# Computed band gap, density and volume per atom for crystals of three elements

The table lists the calculated band gap, density and volume per atom of 9 crystals of three elements, obtained at the PBE+D3(BJ) level with SIESTA 5.4.2. PBE+D3(BJ) usually gives band gaps that are smaller than those found by measurement.

```
crystal	band gap (eV)	density (g/cm³)	volume per atom (Å³)
CaMg2Bi2 (P-3m1)	0.6	5.71	29.48
ZnCdTe2 (R3m)	0.8	5.64	31.87
ZnCdSe2 (P3m1)	0.9	5.37	25.97
GaInAs2 (R3m)	0.0	5.29	26.23
CsAgO (I4/mmm)	1.5	5.25	27.06
AlGa3Sb4 (Amm2)	0.2	5.11	29.36
Cs2CdF4 (I4/mmm)	4.2	5.04	21.39
Al2SbAs (P-4m2)	0.8	3.97	26.18
BPO4 (I-4)	7.7	2.89	10.13
```

The volume per atom and the density tended to go up together in this table. A counterexample came from AlGa3Sb4 and ZnCdSe2: with 29.36 Å³ the volume per atom of AlGa3Sb4 was larger than the 25.97 Å³ of ZnCdSe2, but its density of 5.11 g/cm³ was lower than 5.37 g/cm³. Density was worked out as mean atomic mass divided by volume per atom. The factor 1.6605 turned a result in u per Å³ into g/cm³. Similar volumes per atom did not mean similar densities: ZnCdSe2 and Al2SbAs had 25.97 Å³ and 26.18 Å³, but 5.37 g/cm³ and 3.97 g/cm³.